For 11 crystals of space group Im-3, the lattice parameters a given below were computed with VASP at the PBE level. The mean atomic mass listed in the table is derived from the composition rather than from the calculations.

```
crystal    a (Å)  mean atomic mass (u)
LaMn4Bi12  9.988                 168.6
TbFe4Sb12  9.167                 108.4
RhSb3      9.368                 117.0
IrSb3      9.389                 139.4
HoNi4Ge12  8.385                  74.8
CoAs3      8.267                  70.9
NdCo4P12   7.816                  44.2
CoSb3      9.111                 106.1
LaRu4As12  8.604                  84.8
DyFe4Sb12  9.166                 108.6
Co4SnSb12  9.193                 106.8
```

Crystals with a larger lattice parameter a tend to have a higher mean atomic mass. This tendency is not without exceptions. Although Co4SnSb12 has the larger lattice parameter a (9.193 Å against 9.166 Å for DyFe4Sb12), its mean atomic mass of 106.8 u is lower than that of DyFe4Sb12, 108.6 u.